### Calculated mean nearest-neighbour distance and density for crystals of space group C2/m

For 10 crystals of space group C2/m, the table gives the mean nearest-neighbour distance and density as calculated with rigid-ion Morse in LAMMPS. Unlike the other columns, the mean atomic mass is not calculated but taken from the formula.

<table>
<tr><th>crystal</th><th>mean atomic mass (u)</th><th>mean nearest-neighbour distance (Å)</th><th>density (g/cm³)</th></tr>
<tr><td>Mg5Zn2O7</td><td>26.02</td><td>2.097</td><td>4.60</td></tr>
<tr><td>Mg5ZnSi2O10</td><td>22.39</td><td>1.794</td><td>3.49</td></tr>
<tr><td>Sc2Si2O7</td><td>23.46</td><td>1.695</td><td>3.34</td></tr>
<tr><td>Mg2Sn3O8</td><td>40.98</td><td>2.011</td><td>5.45</td></tr>
<tr><td>BaZr2O5</td><td>49.97</td><td>2.146</td><td>5.41</td></tr>
<tr><td>Ba4ZrSnO8</td><td>63.37</td><td>2.247</td><td>6.30</td></tr>
<tr><td>Ti3SiO8</td><td>24.97</td><td>1.884</td><td>4.18</td></tr>
<tr><td>SrCa3O4</td><td>33.98</td><td>2.400</td><td>3.92</td></tr>
<tr><td>Mg2TiGeO6</td><td>26.51</td><td>1.946</td><td>4.52</td></tr>
<tr><td>MgCo3O4</td><td>33.14</td><td>2.120</td><td>5.77</td></tr>
</table>

At the top of the range of mean nearest-neighbour distance is SrCa3O4 with 2.400 Å. At the bottom is Sc2Si2O7 with 1.695 Å. In most cases, a crystal with a larger mean nearest-neighbour distance also has a higher mean atomic mass. Against this tendency, SrCa3O4 has a larger mean nearest-neighbour distance than BaZr2O5 (2.400 Å against 2.146 Å) and still a lower mean atomic mass (33.98 u against 49.97 u). Take BaZr2O5 (mean nearest-neighbour distance 2.146 Å, mean atomic mass 49.97 u) and MgCo3O4 (mean nearest-neighbour distance 2.120 Å, mean atomic mass 33.14 u): nearly the same mean nearest-neighbour distance, but clearly different mean atomic mass.